# Crystals of space group Cm that contain phosphorus: band gap and formation energy

The rows hold 8 crystals of space group Cm that contain phosphorus. Their band gap and formation energy are calculated values, obtained with PBE in Quantum ESPRESSO. Mean atomic masses follow from the formulas. They are not results of the calculations.

\begin{tabular}{lrrr}
\hline
crystal & mean atomic mass (u) & band gap (eV) & formation energy (eV/atom) \\
\hline
AlIn2Sb2P & 88.52 & 0.000 & -0.168 \\
K8Sb5P & 68.04 & 0.000 & -0.412 \\
Ga4SbAs4P & 73.13 & 0.270 & -0.166 \\
Al2Ga3Sb2As2P & 68.75 & 0.333 & -0.295 \\
AlIn3P4 & 61.92 & 0.937 & -0.328 \\
Al3As2P & 43.63 & 1.458 & -0.534 \\
Al4GaAsP4 & 37.65 & 1.487 & -0.567 \\
Al8GaInP10 & 35.51 & 1.518 & -0.568 \\
\hline
\end{tabular}

Crystals with a higher formation energy tend to have a higher mean atomic mass. Compare Ga4SbAs4P with AlIn2Sb2P. The formation energy is -0.166 eV/atom for Ga4SbAs4P and -0.168 eV/atom for AlIn2Sb2P. The mean atomic mass is 73.13 u and 88.52 u. So Ga4SbAs4P has the higher formation energy and yet the lower mean atomic mass. The formation energy of Ga4SbAs4P is the highest here, at -0.166 eV/atom. That of Al8GaInP10 is the lowest, at -0.568 eV/atom. Measured band gaps are usually larger than those from PBE.